**Point defects in crystals that contain platinum compared by defect formation energy, maximum shift of a host atom and outward shift of the neighbours**

For 10 point defects in crystals that contain platinum, the defect formation energy, maximum shift of a host atom and outward shift of the neighbours below were calculated with PBE in VASP.

```
crystal	crystal structure	defect	defect formation energy (eV)	max. shift of a host atom (Å)	mean outward shift of neighbours (Å)
MgPtSb	half-Heusler	Sb-on-Pt antisite, cell of 24 atoms	2.42	0.231	0.2
Pt2Si	I4/mmm	Pt-on-Si antisite, cell of 24 atoms	4.58	0.143	0.1
CaPt3O4	Pm-3n	Pt-on-Ca antisite, cell of 32 atoms	8.94	0.408	0.1
GaIn3Pt2	P-4m2	In vacancy (site 2 of 3), cell of 23 atoms	1.35	0.127	0.1
AlPt3	I4/mcm	Al vacancy, cell of 31 atoms	0.96	0.055	0.0
Al4CuPtIr2	Pm	Cu-on-Pt antisite, cell of 32 atoms	1.10	0.080	0.0
Fe2Co2NiPt	P4mm	Co vacancy (13-fold site), cell of 23 atoms	1.10	0.080	0.0
PdPt	P4/mmm	Pd vacancy, cell of 31 atoms	1.02	0.079	-0.1
NiPtSi	I-4m2	Pt vacancy, cell of 23 atoms	2.46	0.115	-0.1
Zr3PtS8	R-3m	Pt-on-Zr antisite, cell of 24 atoms	3.87	0.176	-0.1
```

Of these, the Pt-on-Ca antisite in CaPt3O4 has the largest maximum shift of a host atom (0.408 Å) and the Al vacancy in AlPt3 the smallest maximum shift of a host atom (0.055 Å). As a tendency, the defect formation energy is higher where the maximum shift of a host atom is larger. Compare the Sb-on-Pt antisite in MgPtSb and the Pt-on-Si antisite in Pt2Si: the Sb-on-Pt antisite in MgPtSb has the larger maximum shift of a host atom (0.231 Å, 0.143 Å), but the lower defect formation energy (2.42 eV, 4.58 eV).